**Table of crystals of space group P3m1 that contain sulfur with their computed density and volume per atom**

What you see in the table are the density and volume per atom of 15 crystals of space group P3m1 that contain sulfur, calculated with MACE-MPA-0+D3(BJ) using MACE 0.3.16. We didn't compute the mean atomic mass. It is set by the formula of each crystal.

```
crystal	density (g/cm³)	mean atomic mass (u)	volume per atom (Å³)
Mg3SeS2	2.521	36.0	23.7
K2NaNb3S9	3.223	44.6	23.0
Mg2TeS	3.146	52.1	27.5
ZrSnS4	4.232	56.4	22.1
ZrHfVS6	4.718	57.0	20.1
Ga2SeS	4.447	62.6	23.4
ZrSeS	4.794	67.4	23.4
Zn2TeS	5.088	72.6	23.7
HfTiSn3Se5S5	5.508	75.8	22.9
Cd7HgTe2S6	5.386	89.7	27.7
CdHgS2	6.090	94.3	25.7
HfSnSe3S	6.378	94.4	24.6
In8Te3Se3S2	5.305	100.1	31.3
Ga2Tl2Se3S	6.415	102.1	26.4
W4Se5S3	8.698	102.2	19.5
```

The density and the mean atomic mass mostly go up together here. Where the density is higher, the mean atomic mass is usually higher too. HfTiSn3Se5S5 and In8Te3Se3S2 go against the trend. HfTiSn3Se5S5 has the higher density of the two (5.508 g/cm³ versus 5.305 g/cm³), but its mean atomic mass of 75.8 u is lower than the 100.1 u we get for In8Te3Se3S2. The volume per atom of In8Te3Se3S2 is 31.3 Å³, against 22.9 Å³ for HfTiSn3Se5S5. That is why In8Te3Se3S2 is less dense even though its atoms are heavier, since density is mean atomic mass divided by volume per atom. The density is highest for W4Se5S3 (8.698 g/cm³) and lowest for Mg3SeS2 (2.521 g/cm³).